## Calculated elastic constant C44, formation energy, band gap and shear modulus of crystals of three elements

For 11 crystals of three elements, the elastic constant C44, formation energy, band gap and shear modulus were computed with WC in SIESTA, and the results appear in the table.

| crystal | structure | C44 (GPa) | formation energy (eV/atom) | band gap (eV) | shear modulus (GPa) |
|---|---|---|---|---|---|
| TlCuTe2 | P-4m2 | 22.1 | 0.0142 | 0.0 | 15 |
| MgPbN2 | R-3m | 83.0 | -0.0300 | 0.0 | 96 |
| LuTeF | R-3m | 10.6 | -2.4865 | 0.2 | 23 |
| Zn2AsI | R3m | 8.3 | -0.2424 | 0.3 | 16 |
| TaFeSb | half-Heusler | 84.0 | -0.2632 | 0.8 | 98 |
| MgCdO2 | P-4m2 | 45.6 | -1.8702 | 1.0 | 26 |
| LiBeP | P4/nmm | 43.8 | -0.5859 | 1.2 | 47 |
| MgGeN2 | R-3m | 130.9 | -0.6265 | 2.1 | 151 |
| LaH2F | P6/mmm | 0.8 | -1.7133 | 2.3 | 19 |
| Cs2IBr | Heusler | 5.8 | -2.0235 | 4.2 | 7 |
| Cs2BrCl | Heusler | 11.3 | -2.1773 | 4.9 | 12 |

At one end of the range was MgGeN2, with an elastic constant C44 of 130.9 GPa. At the other was LaH2F, with 0.8 GPa. Crystals with a higher elastic constant C44 mostly had a higher shear modulus as well. A counterexample came from Cs2BrCl and LaH2F: with 11.3 GPa the elastic constant C44 of Cs2BrCl was higher than the 0.8 GPa of LaH2F, but its shear modulus of 12 GPa was lower than 19 GPa. A similar departure appeared when TlCuTe2 was set beside LuTeF. Although the elastic constant C44 of TlCuTe2 was higher, at 22.1 GPa to 10.6 GPa, its shear modulus was lower, at 15 GPa against 23 GPa. For the 3 crystals that contain magnesium, the average elastic constant C44 was 86.5 GPa. The remaining crystals averaged 23.3 GPa.

As is typical for WC, the calculated band gaps tended to fall below measured values.